Here are the band gap and lattice parameter a I calculated for 18 crystals of space group P6_3mc that contain sulfur, using PBE+D3(BJ) as implemented in VASP 6.6.1.

```
crystal	band gap (eV)	a (Å)
GaInSeS	0.59	3.799
PtTeS	0.00	3.619
NbSeS	0.00	3.360
AlS	1.41	3.541
NbS2	0.00	3.317
ZrS2	0.80	3.638
GaS	1.54	3.588
Zn2In2S5	0.18	3.872
NbTeS	0.00	3.462
MgS	3.56	3.981
ReSeS	0.00	3.134
ZnIn2S4	0.28	3.883
HfTeS	0.00	3.664
SnTeS	0.00	3.559
TiSeS	0.00	3.378
InS	0.78	3.879
VSeS	0.00	3.212
TaS2	0.00	3.302
```

The band gap follows the lattice parameter a fairly well, in the sense that crystals whose lattice parameter a is larger mostly have a larger band gap too. Zn2In2S5 and AlS go against the trend. With a lattice parameter a of 3.872 Å, Zn2In2S5 lies above AlS at 3.541 Å, while its band gap is smaller, at 0.18 eV against 1.41 eV. The same happens with ZnIn2S4 and GaS. At 3.883 Å, ZnIn2S4 has a larger lattice parameter a than GaS (3.588 Å), but its band gap (0.28 eV) is still smaller than that of GaS (1.54 eV). With each step down the group for the one element that changes, the lattice parameter a increases, as the series AlS 3.541 Å, GaS 3.588 Å, InS 3.879 Å shows. Among the crystals that contain indium, of which there are 4, the mean lattice parameter a comes to 3.858 Å. The other crystals have a mean of 3.482 Å.

The band gaps from PBE+D3(BJ) tend to be smaller than measured band gaps.